Results for crystals with the rock-salt structure: elastic constant C44 and Young's modulus

For 8 crystals with the rock-salt structure, the table gives the elastic constant C44 and Young's modulus as calculated with LDA in ABINIT.

| crystal | C44 (GPa) | Young's modulus (GPa) |
|---|---|---|
| LiF | 68.9 | 152 |
| LiH | 51.6 | 105 |
| BeO | 328.4 | 448 |
| BaO | 35.4 | 108 |
| RbF | 10.1 | 44 |
| KF | 13.6 | 55 |
| PbO | 29.4 | 111 |
| NaF | 29.1 | 94 |

A higher Young's modulus mostly goes with a higher elastic constant C44. An exception is PbO: its Young's modulus is higher than that of LiH (111 GPa against 105 GPa), yet its elastic constant C44 is lower (29.4 GPa against 51.6 GPa). At the extremes of elastic constant C44 stand BeO with 328.4 GPa and RbF with 10.1 GPa.